Computed band gaps for a set of crystals that contain oxygen

The band gaps given here for 18 crystals that contain oxygen were obtained by calculation, with r2SCAN as the method and VASP as the code. These calculations start from structures relaxed in a preceding step with PBEsol. Unlike the other columns, the mean atomic mass comes from the formula of each crystal rather than from the calculations.

| crystal | mean atomic mass (u) | band gap (eV) |
|---|---|---|
| LaAl2BiO6 (R32) | 50 | 3.216 |
| YNbSi2O8 (I-4m2) | 30 | 3.176 |
| TiO2 (Pbcn) | 27 | 3.028 |
| LiTaO3 (P4/mbm) | 47 | 2.887 |
| Ca3ZrTi2O9 (P-3m1) | 30 | 2.780 |
| TiGeO4 (P-4m2) | 31 | 2.590 |
| TaNbO5 (P2_1/m) | 51 | 2.538 |
| ZrGeO4 (R-3m) | 38 | 2.173 |
| Ti2SiPb3O9 (P4/mmm) | 59 | 1.496 |
| CrNiO4 (Pnma) | 29 | 1.002 |
| WSnO5 (Pmn2_1) | 55 | 0.982 |
| Li2V3MnO8 (R3m) | 25 | 0.508 |
| CaIrO3 (Cmcm) | 56 | 0.000 |
| Ba4TaNbRu2O12 (I4/mmm) | 61 | 0.000 |
| ReW2MoO12 (P4mm) | 53 | 0.000 |
| BiFeO3 (cubic perovskite) | 63 | 0.000 |
| TiBiO3 (cubic perovskite) | 61 | 0.000 |
| BaCu2Bi2O8 (R-3) | 62 | 0.000 |

In general, a higher mean atomic mass goes along with a smaller band gap in these crystals, with some exceptions. The tendency does not hold for LaAl2BiO6 and Li2V3MnO8. Here the crystal with the higher mean atomic mass is LaAl2BiO6 (50 u against 25 u), but the band gap of LaAl2BiO6 (3.216 eV) is larger than that of Li2V3MnO8 (0.508 eV).